The values in the table are not measured but calculated: maximum zone-centre phonon frequency without LO shift and band gap for 10 crystals of space group C2/m, obtained with PBEsol in VASP.

```
crystal	max. phonon at Γ, no LO shift (cm⁻¹)	band gap (eV)
Nb2Mo3	256	0.000
WMoSi2Ge2	384	0.000
MgZn6O7	514	1.160
AlGaAg2O4	581	0.239
Na2AlGaO4	583	3.769
Tl2CuAuO2	623	0.654
YAl2InN4	637	1.887
ZrO2	809	4.394
Sc2Ti2O7	871	3.652
TaAlO4	943	4.092
```

If we order the crystals by band gap, the maximum zone-centre phonon frequency without LO shift mostly increases along the list as well. A case that runs against it is Na2AlGaO4, whose band gap of 3.769 eV exceeds the 1.887 eV of YAl2InN4, while its maximum zone-centre phonon frequency without LO shift of 583 cm⁻¹ is lower than the value for YAl2InN4, 637 cm⁻¹.